**Band gap, density and mean nearest-neighbour distance computed for crystals that contain calcium**

The table lists the band gap, density and mean nearest-neighbour distance of 8 crystals that contain calcium, as calculated with PBE in CP2K 2026.2. The mean atomic mass is not a calculated result but follows from the formula.

```
crystal      structure  band gap (eV)  mean atomic mass (u)  density (g/cm³)  mean nearest-neighbour distance (Å)
SrCaHf2O4F4         Pm            4.6                  52.1             6.62                                 2.17
Ca2HfGeO6       P4/mmm            1.9                  42.7             5.72                                 2.08
Ca2AuGe           Amm2            0.0                  87.4             5.64                                 2.98
CaLiSn2          F-43m            0.0                  71.1             4.39                                 3.27
Ca2TeSe           R-3m            1.6                  71.7             4.00                                 3.07
CaSiGe             R3m            0.0                  46.9             3.30                                 2.70
CaMg2N2          P-3m1            1.8                  23.3             2.83                                 2.23
K2Ba3SrCa2         R3m            0.0                  82.2             2.33                                 4.20
```

A tendency is seen for the band gap to be smaller in crystals whose mean nearest-neighbour distance is larger. This does not hold for Ca2TeSe and CaSiGe. The mean nearest-neighbour distance of Ca2TeSe is larger, 3.07 Å against 2.70 Å, while its band gap is larger, 1.6 eV against 0.0 eV.

It should be kept in mind that volumes calculated with PBE are usually slightly above measured values. The densities are therefore slightly too low.